Using PySCF at the PW91 level, we computed the band gaps of 12 crystals that contain aluminium. The table collects these results. The crystal structures had been relaxed with PBE before these calculations. The mean atomic mass is included for comparison. It is taken from the formula and does not depend on the calculations.

| crystal | band gap (eV) | mean atomic mass (u) |
|---|---|---|
| AlB3N4 (P-43m) | 3.7 | 14 |
| Al2O3 (R-3c) | 5.9 | 20 |
| ScAlN2 (P3m1) | 3.2 | 25 |
| RbKAl2Ge2O8 (P3) | 3.6 | 32 |
| NbAl5 (P6_322) | 0.0 | 38 |
| AlGa5N6 (P3m1) | 1.8 | 38 |
| Al5Mo (P6_322) | 0.0 | 38 |
| AlGa5P6 (P3m1) | 1.6 | 47 |
| Al2Mo (Cmmm) | 0.0 | 50 |
| Al4SbAs2P (Pm) | 0.7 | 51 |
| Al5W (P6_322) | 0.0 | 53 |
| AlGa5Sb6 (P3m1) | 0.0 | 92 |

In most cases, the crystal with the higher mean atomic mass has the smaller band gap. A counterexample is found in Al4SbAs2P and NbAl5: 51 u against 38 u in mean atomic mass, so Al4SbAs2P has the higher mean atomic mass, but 0.7 eV against 0.0 eV in band gap, so its band gap is larger.